### Table of ionisation energy, band gap and electron affinity for films with (100) faces that contain oxygen

In the following table you will find 8 films with (100) faces that contain oxygen together with their ionisation energy, band gap and electron affinity. All of these numbers were calculated with HSEsol in VASP 6.6.1. For the structures themselves I relied on a prior relaxation with PBE.

| crystal | crystal structure | film | ionisation energy (eV) | band gap (eV) | electron affinity (eV) |
|---|---|---|---|---|---|
| HfTiO4(100) | Pmn2_1 | 3.9 Å | 8.739 | 5.88 | 2.9 |
| Al2O3(100) | C2/m | 5.8 Å | 8.322 | 5.88 | 2.4 |
| HfO2(100) | P4_2/nmc | 9.0 Å | 6.129 | 4.51 | 1.6 |
| ZrTiO4(100) | I-4m2 | 7.8 Å | 7.935 | 4.44 | 3.5 |
| SiGeO4(100) | Cmmm | 15.3 Å | 9.345 | 4.33 | 5.0 |
| ZrO2(100) | P4_2/nmc | 9.1 Å | 6.110 | 4.33 | 1.8 |
| TiO2(100) | – | 9 Å, O at the surface | 8.819 | 3.93 | 4.9 |
| TiSiO4(100) | Pmn2_1 | 8.5 Å | 7.449 | 3.74 | 3.7 |

Crystals with a higher ionisation energy mostly have a larger electron affinity as well. Compare HfTiO4(100) with TiSiO4(100). Although HfTiO4(100) has the higher ionisation energy, 8.739 eV against 7.449 eV, its electron affinity of 2.9 eV is smaller than that of TiSiO4(100), 3.7 eV. HfTiO4(100) and TiO2(100) have nearly the same ionisation energy, 8.739 eV and 8.819 eV, but clearly different electron affinities: 2.9 eV and 4.9 eV.